# Point defects in crystals that contain niobium compared by substitution energy and density of states near the Fermi level

Calculated values of substitution energy and density of states near the Fermi level are tabulated for 10 point defects in crystals that contain niobium. The method is r2SCAN and the program GPAW.

```
crystal    crystal structure                      defect  substitution energy (eV)  DOS within 0.4 eV of the Fermi level (states/eV per atom)
TaNb2Ru2W               P4mm  Bi-doped, cell of 24 atoms                     2.756                                                        0.8
NbAlWC                P6_3mc  Pb-doped, cell of 32 atoms                     1.996                                                        0.5
NbH2                fluorite   C-doped, cell of 24 atoms                     1.645                                                        0.4
Nb3AlCN3                Pmm2   P-doped, cell of 32 atoms                     1.516                                                        0.3
NbAl3                 I4/mmm  Sn-doped, cell of 36 atoms                     1.154                                                        0.1
HfNbC2                P4/mmm  Ta-doped, cell of 32 atoms                     0.729                                                        0.3
TiNbC2                  R-3m   B-doped, cell of 28 atoms                     0.559                                                        0.3
NbSi2C3                 P3m1   P-doped, cell of 24 atoms                    -0.024                                                        0.3
NbAlRu2              Heusler  Ta-doped, cell of 32 atoms                    -0.295                                                        0.1
Nb3B2                 P4/mbm   P-doped, cell of 30 atoms                    -0.570                                                        0.3
```

The substitution energy and the density of states near the Fermi level tend to rise together. Compare Sn-doped NbAl3 with P-doped Nb3B2: the substitution energy is 1.154 eV and -0.570 eV respectively, so Sn-doped NbAl3 has the higher substitution energy, yet its density of states near the Fermi level is lower (0.1 states/eV per atom against 0.3 states/eV per atom). The extremes of substitution energy are Bi-doped TaNb2Ru2W with 2.756 eV and P-doped Nb3B2 with -0.570 eV.

The defects carry no charge, and the atoms added or removed are exchanged with the pure elements.